### Calculated formation energy, mean nearest-neighbour distance and transverse speed of sound for crystals that contain boron

Below are 9 crystals that contain boron. For each, the formation energy, mean nearest-neighbour distance and transverse speed of sound were calculated with PET-OMat-S, using UPET.

| crystal | structure | formation energy (eV/atom) | mean nearest-neighbour distance (Å) | transverse speed of sound (km/s) |
|---|---|---|---|---|
| FeMoB8 | C2/m | −0.11 | 1.82 | 6.3 |
| Ga5BAs6 | P3m1 | −0.17 | 2.38 | 2.8 |
| In2B3Sb3As2 | Cm | 0.23 | 2.31 | 1.9 |
| Ga3InBSb5 | R3m | 0.10 | 2.59 | 2.1 |
| CrMoB8 | C2/m | −0.18 | 1.84 | 6.9 |
| CrCoB2 | Amm2 | −0.37 | 1.98 | 4.8 |
| CrFeB8 | C2/m | −0.21 | 1.78 | 7.0 |
| Ga2InBSb4 | Pmm2 | 0.13 | 2.60 | 2.2 |
| CrFe4SiB2 | I4/mcm | −0.33 | 2.12 | 4.1 |

An inverse trend is visible. Crystals with a higher formation energy mostly show a lower transverse speed of sound. Compare FeMoB8 and CrFe4SiB2. The formation energy of FeMoB8 is higher, at −0.11 eV/atom against −0.33 eV/atom. Yet its transverse speed of sound is higher: 6.3 km/s against 4.1 km/s. The 3 crystals that contain indium have a mean formation energy of 0.15 eV/atom. For the others, the mean is −0.23 eV/atom.

The results say nothing about whether every crystal here can be made. Several may exist only on paper.